**Comparing mean nearest-neighbour distance and maximum atomic spin moment in crystals that contain nickel**

Using SIESTA with PBEsol+U, the mean nearest-neighbour distance and maximum atomic spin moment were calculated for 13 crystals that contain nickel. The table below shows what came out. The column with the mean atomic mass is different from the others, because it depends only on the formula and not on any calculation.

```
crystal           structure  mean nearest-neighbour distance (Å)  max. spin moment of an atom (μB)  mean atomic mass (u)
CrNiO4                 Pnma                                 1.70                               1.7                    29
AlNiF5                 Immm                                 1.82                               1.8                    26
Ti2MnNiO6                R3                                 1.93                               4.6                    31
NiF2               P4_2/mnm                                 2.00                               1.7                    32
NiF2                 rutile                                 2.00                               1.8                    32
Sr2NiMoO6              I4/m                                 2.06                               1.7                    43
Sr2NiWO6               I4/m                                 2.07                               1.8                    51
NiO               rock salt                                 2.09                               1.7                    37
HfNiBi2O6                R3                                 2.11                               1.7                    75
NiSnBi2O6                R3                                 2.12                               1.7                    69
Ba2NiWO6              Fm-3m                                 2.13                               1.8                    61
NiPbBi2O6                R3                                 2.14                               1.7                    78
KNiF3      cubic perovskite                                 2.17                               1.8                    31
```

As a rule, crystals with a larger mean nearest-neighbour distance also have a higher mean atomic mass, though the rule does not hold in every case. KNiF3 does not follow this pattern. Its mean nearest-neighbour distance of 2.17 Å is larger than the 2.07 Å of Sr2NiWO6, yet its mean atomic mass, 31 u, is lower than that of Sr2NiWO6 (51 u). The mean nearest-neighbour distance spans a range from 1.70 Å for CrNiO4 up to 2.17 Å for KNiF3. These are the smallest and largest values in the table.

One point to remember is that some of these crystals exist only on paper. Calculations of this kind do not show whether they can all be made.